# Crystals of space group P-3m1: density and volume per atom

The table lists the density and volume per atom of 11 crystals of space group P-3m1, calculated with PBE+D3(BJ) in VASP. Unlike the other columns, the mean atomic mass follows directly from the formula.

\begin{tabular}{lrrr}
\hline
crystal & density (g/cm³) & volume per atom (Å³) & mean atomic mass (u) \\
\hline
Sb4SeS & 6.2 & 26.49 & 100 \\
AlBN2 & 2.2 & 12.24 & 16 \\
Zr2VSnSe8 & 5.8 & 23.29 & 82 \\
Re2SeS3 & 8.7 & 17.33 & 91 \\
GeSnSe2S2 & 5.1 & 22.48 & 69 \\
Ti5Se8S2 & 5.2 & 19.97 & 62 \\
Hf3SnTe8 & 7.9 & 29.34 & 140 \\
ZrPtS4 & 5.9 & 19.56 & 69 \\
Ti2Pt3Se10 & 7.9 & 20.56 & 98 \\
Sn3Se2S4 & 5.0 & 23.52 & 71 \\
Bi3Te2S & 8.1 & 31.23 & 152 \\
\hline
\end{tabular}

- A larger volume per atom tends to go with a higher mean atomic mass.
- Compare GeSnSe2S2 with Re2SeS3: GeSnSe2S2 has the larger volume per atom (22.48 Å³ versus 17.33 Å³) but the lower mean atomic mass (69 u versus 91 u).
- Bi3Te2S has the largest volume per atom in the table, 31.23 Å³, and AlBN2 the smallest, 12.24 Å³.